# Computed maximum zone-centre phonon frequency without LO shift and Fermi velocity for crystals that contain lithium

Using WC as implemented in GPAW, we computed the maximum zone-centre phonon frequency without LO shift and Fermi velocity of 6 crystals that contain lithium. The table below summarizes these values.

```
crystal  max. phonon at Γ, no LO shift (cm⁻¹)  mean Fermi velocity (×10⁵ m/s)
LiInAg2                                   310                            12.6
LiAl2Pd                                   432                            10.7
LiAl2Pt                                   429                            10.0
LiAl2Ni                                   484                             9.3
LiAl2Cu                                   427                             8.9
LiSc2Rh                                   399                             4.0
```

The maximum zone-centre phonon frequency without LO shift ranges from 310 cm⁻¹ for LiInAg2 up to 484 cm⁻¹ for LiAl2Ni. The data give no clear sign that the Fermi velocity depends on the maximum zone-centre phonon frequency without LO shift in this set.